# Table of volume per atom, formation energy and maximum atomic spin moment for crystals that contain selenium

Below are the volume per atom, formation energy and maximum atomic spin moment of 7 crystals that contain selenium. The values come from PBE+U calculations done in VASP, not from measurement.

```
crystal     structure  volume per atom (Å³)  formation energy (eV/atom)  max. spin moment of an atom (μB)
BaGd2Se4         Pnma                 30.12                       −2.24                              6.87
Eu2GeSe4         P2_1                 29.38                       −1.54                              6.74
KGd2CuSe4        Cmcm                 26.81                       −1.74                              6.87
Mn2TeSe2O8       C2/c                 16.86                       −1.61                              4.62
V2InSe2O10         P1                 15.77                       −1.58                              1.88
Cr2SeO5          C2/m                 14.72                       −1.56                              3.71
NiSeO3F        P2_1/c                 12.90                       −1.34                              1.74
```

The volume per atom ranges from 12.90 Å³ for NiSeO3F to 30.12 Å³ for BaGd2Se4. As a rule, the maximum atomic spin moment tends to be larger where the volume per atom is larger.

Compare Eu2GeSe4 and KGd2CuSe4: Eu2GeSe4 has a larger volume per atom, 29.38 Å³ against 26.81 Å³, and still its maximum atomic spin moment of 6.74 μB is smaller than the 6.87 μB of KGd2CuSe4. The 4 crystals that contain oxygen have a mean volume per atom of 15.06 Å³, the others one of 28.77 Å³.